This table records the volume per atom and Fermi velocity obtained for 10 crystals of three elements. All values were calculated with optB88-vdW in VASP.

```
crystal            volume per atom (Å³)  mean Fermi velocity (×10⁵ m/s)
TaAlNi2 (Heusler)                  13.3                             3.5
Hf2PC (R-3m)                       15.2                             6.8
AlWMo (I4mm)                       15.7                             3.5
LiPd2Sn (Heusler)                  16.0                             8.5
TiNbAl2 (Heusler)                  16.5                             3.2
ScGaP2 (R-3m)                      18.3                             4.7
ZnPtGe2 (P-3m1)                    18.8                             7.5
AgSe2N (Imm2)                      20.8                             4.7
TiIn2Ag (P3m1)                     21.3                             2.7
Hg2PCl (P3m1)                      29.3                             3.6
```

In these results, volume per atom and Fermi velocity did not appear to be related in any clear way.